Crystals that contain oxygen: Young's modulus, Poisson's ratio and elastic constant C44

I computed Young's modulus, Poisson's ratio and elastic constant C44 for 14 crystals that contain oxygen with SevenNet-l3i5, using SevenNet 0.13.0. The results are in the table.

```
crystal                structure  Young's modulus (GPa)  Poisson's ratio  C44 (GPa)
HfTiO2                       P-6                 258.75            0.302      120.9
LaScAl2O6                 P4/mmm                 240.13            0.299       90.5
Ba2SrZr2Nb2O12              R-3m                 228.12            0.264      108.2
AlInO3                       R32                 218.84            0.307       77.8
SrNbO3          cubic perovskite                 183.77            0.319       46.7
Zr2TiSiO8                  I-4m2                 176.34            0.349       46.8
Cd2Ru2O7                   Fd-3m                 171.20            0.335       71.2
InCoO3          cubic perovskite                 164.53            0.394       61.4
KGdRu2O6                  P4/mmm                 159.86            0.350       51.7
Sc4ZnCdO8                  F-43m                 149.97            0.321       70.8
Zn3Al2O6                     R3m                 143.01            0.356       49.3
KBiO2                       R-3m                  82.43            0.276       22.6
Ca3MgO                     Pm-3m                  49.73            0.232       26.5
RbMg2BO3F2                   R32                  40.60            0.242        9.4
```

The Poisson's ratio ranges from 0.232 for Ca3MgO to 0.394 for InCoO3. Sorting by Poisson's ratio gives no clear order in the elastic constant C44.